Results for crystals that contain antimony: volume per atom and band gap

For 8 crystals that contain antimony, volume per atom and band gap were calculated with r2SCAN+D4 in the unnamed code and are given in the table.

```
crystal            volume per atom (Å³)  band gap (eV)
Sb2S3 (Pnma)                     24.891          1.508
Al2Ga3SbAs4 (R3m)                23.718          0.474
GaSb (wurtzite)                  28.427          0.447
AlGa4InSb6 (R3)                  29.549          0.284
Ga5SbAsP3 (R3m)                  22.081          0.192
AlSb2AsP2 (P3m1)                 28.917          0.000
AlB2Sb3 (P-6m2)                  22.919          0.000
In5SbAsP3 (R3m)                  27.788          0.000
```

Sorting by volume per atom gave no clear order in band gap. A mean band gap of 0.064 eV was found for the 3 crystals that contain phosphorus, and of 0.543 eV for the others.